Calculated net spin moments per atom for crystals of space group Pmn2_1

The values in the table are computed ones: the net spin moments per atom of 11 crystals of space group Pmn2_1, from r2SCAN+rVV10 runs in VASP 6.6.1. The crystal structures were relaxed beforehand with PBEsol, a different method from the one used for these values. The mean atomic mass is included for reference and is simply worked out from the formula of each crystal.

| crystal | mean atomic mass (u) | net moment per atom (μB) |
|---|---|---|
| Co6NiPd | 64.8 | 1.493 |
| VTeO | 64.8 | 0.646 |
| Fe3NiB4 | 33.7 | 0.512 |
| VSeO | 48.6 | 0.458 |
| HfNb2MnP2 | 80.2 | 0.421 |
| TiNb2MnP2 | 58.4 | 0.392 |
| NbVO4 | 34.6 | 0.334 |
| VSO | 33.0 | 0.333 |
| FeCoB2 | 34.1 | 0.300 |
| CoRuSiGe | 65.2 | 0.193 |
| HfVO4 | 48.9 | 0.167 |

Taken side by side, the net spin moment per atom and the mean atomic mass of these crystals scatter without a clear pattern. Calculations of this kind do not tell us whether all of these crystals can actually be made. Some of them exist only on paper.